# Summary of Debye temperature, elastic constant C13 and elastic constant C44 for crystals of space group P6_3/mmc

This memo reports the Debye temperature, elastic constant C13 and elastic constant C44 of 6 crystals of space group P6_3/mmc. All values were calculated with PBEsol using VASP.

| crystal | elastic Debye temperature (K) | C13 (GPa) | C44 (GPa) |
|---|---|---|---|
| RbO | 208 | 14.46 | 15.8 |
| Mg | 382 | 22.04 | 17.3 |
| LiAlC | 707 | 22.45 | 49.4 |
| CaCd2 | 254 | 26.74 | 27.4 |
| HfTiSi | 410 | 83.96 | 87.9 |
| ScAlO3 | 794 | 147.79 | 135.9 |

The Debye temperature ranges from 208 K for RbO to 794 K for ScAlO3. A tendency is apparent: where the elastic constant C44 is higher, the Debye temperature is usually higher as well. The tendency is not followed by CaCd2 and Mg. Here CaCd2 has the higher elastic constant C44, 27.4 GPa compared with 17.3 GPa, while its Debye temperature of 254 K is lower than the value of 382 K for Mg.